### Calculated lattice parameter b, volume per atom and density for crystals of space group Pmm2 that contain carbon

Here we look at 6 crystals of space group Pmm2 that contain carbon. Their lattice parameter b, volume per atom and density were calculated with optB88-vdW in CP2K 2026.2 and are given in the table. The column with the mean atomic mass needs no calculation, since the formula fixes it.

| crystal | b (Å) | mean atomic mass (u) | volume per atom (Å³) | density (g/cm³) |
|---|---|---|---|---|
| VWC2 | 2.88 | 65 | 10.0 | 10.765 |
| SnGeSiC | 4.01 | 58 | 19.2 | 5.001 |
| Si2GeC | 3.59 | 35 | 16.0 | 3.659 |
| TaGeSnC | 3.72 | 96 | 20.4 | 7.819 |
| GeSnPbC | 4.29 | 103 | 25.1 | 6.784 |
| TaNbC2 | 3.06 | 74 | 11.7 | 10.575 |

On the whole, the lattice parameter b goes up with the volume per atom: where the volume per atom is larger, the lattice parameter b tends to be larger too. The tendency does not hold everywhere. Compare TaGeSnC and SnGeSiC: the volume per atom is 20.4 Å³ for TaGeSnC and 19.2 Å³ for SnGeSiC, while the lattice parameter b is 3.72 Å for TaGeSnC and 4.01 Å for SnGeSiC, so the lattice parameter b of TaGeSnC is smaller. Of the crystals in the table, GeSnPbC has the largest volume per atom, at 25.1 Å³, and VWC2 has the smallest volume per atom, at 10.0 Å³.